C-axis phonon-limited resistivity at 300 K, Young's modulus, transverse speed of sound and lattice parameter a of crystals of space group P-62m that contain molybdenum

Each row of the table is one of 6 crystals of space group P-62m that contain molybdenum. The columns hold c-axis phonon-limited resistivity at 300 K, Young's modulus, transverse speed of sound and lattice parameter a. These were obtained from calculations with PBEsol in the unnamed code.

```
crystal  c-axis phonon-limited resistivity at 300 K (μΩ cm)  Young's modulus (GPa)  transverse speed of sound (km/s)  a (Å)
Pt5Mo                                                 78.50                    212                              1.97  4.784
Pd5Mo                                                 46.62                    179                              2.34  4.764
Rh5Mo                                                 11.46                    359                              3.35  4.693
TaMoSi                                                36.18                    330                              3.40  6.892
NbMoSi                                                41.03                    310                              3.90  6.889
TaMo2N3                                               23.54                    495                              4.14  4.982
```

The c-axis phonon-limited resistivity at 300 K is highest for Pt5Mo (78.50 μΩ cm) and lowest for Rh5Mo (11.46 μΩ cm). The c-axis phonon-limited resistivity at 300 K and the Young's modulus mostly move in opposite directions. Where the c-axis phonon-limited resistivity at 300 K is higher, the Young's modulus is usually lower. Pt5Mo and Pd5Mo are an example of an exception. Although the c-axis phonon-limited resistivity at 300 K of Pt5Mo is higher, at 78.50 μΩ cm against 46.62 μΩ cm, its Young's modulus is higher, at 212 GPa against 179 GPa.